## Results for crystals of space group P3m1 that contain nitrogen: c-axis product of resistivity and mean free path and minimum optical phonon frequency

Below are calculated c-axis product of resistivity and mean free path and minimum optical phonon frequency for 12 crystals of space group P3m1 that contain nitrogen. The values come from PBE calculations run in VASP 6.6.1.

```
crystal  c-axis product of resistivity and mean free path (×10⁻¹⁶ Ω m²)  min. optical phonon at Γ (cm⁻¹)
AlMoN2                                                             9.17                           165.80
ZrWN                                                              12.78                           127.71
WMoN2                                                              7.26                            94.56
NbVN2                                                             15.77                           120.32
NbMoCN                                                            21.84                           193.72
TaVN2                                                             18.62                           115.49
AlWN2                                                              7.85                           174.10
NbCrN2                                                            10.86                           150.56
Al3PN2                                                            67.59                           119.32
ZrHfCN                                                             8.38                           156.48
HfTiCN                                                             7.58                           188.26
HfMoCN                                                           127.59                           135.25
```

HfMoCN marks the upper end of the c-axis product of resistivity and mean free path range with 127.59 ×10⁻¹⁶ Ω m², and WMoN2 the lower end with 7.26 ×10⁻¹⁶ Ω m². Sorting by minimum optical phonon frequency leaves the c-axis product of resistivity and mean free path without a recognizable pattern.